### Comparison of crystals of space group R-3 that contain oxygen by lattice parameter a and formation energy

We calculate lattice parameter a and formation energy for 10 crystals of space group R-3 that contain oxygen with optB88-vdW, using SIESTA, and list them below. The formula alone fixes the mean atomic mass, so no calculation enters that column.

| crystal | a (Å) | mean atomic mass (u) | formation energy (eV/atom) |
|---|---|---|---|
| CaTiO3 | 5.3218 | 27 | −3.55 |
| Li2MoGeO6 | 5.0919 | 28 | −2.13 |
| ZnSiO3 | 4.8195 | 28 | −2.38 |
| MgGeO3 | 5.0492 | 29 | −2.33 |
| TiZnO3 | 5.1202 | 32 | −2.77 |
| ZnGeO3 | 5.0691 | 37 | −1.72 |
| La2ScAlO6 | 5.6104 | 45 | −3.78 |
| Sr2LaRuO6 | 6.0726 | 51 | −2.76 |
| LiBiO3 | 5.5972 | 53 | −1.30 |
| AgBiO3 | 5.8555 | 73 | −0.69 |

A larger lattice parameter a mostly goes with a higher mean atomic mass. Not every pair follows the rule. The lattice parameter a of CaTiO3 is larger than that of MgGeO3, 5.3218 Å against 5.0492 Å, yet its mean atomic mass, 27 u, is lower than that of MgGeO3, 29 u. At the top in lattice parameter a stands Sr2LaRuO6 with 6.0726 Å, at the bottom ZnSiO3 with 4.8195 Å.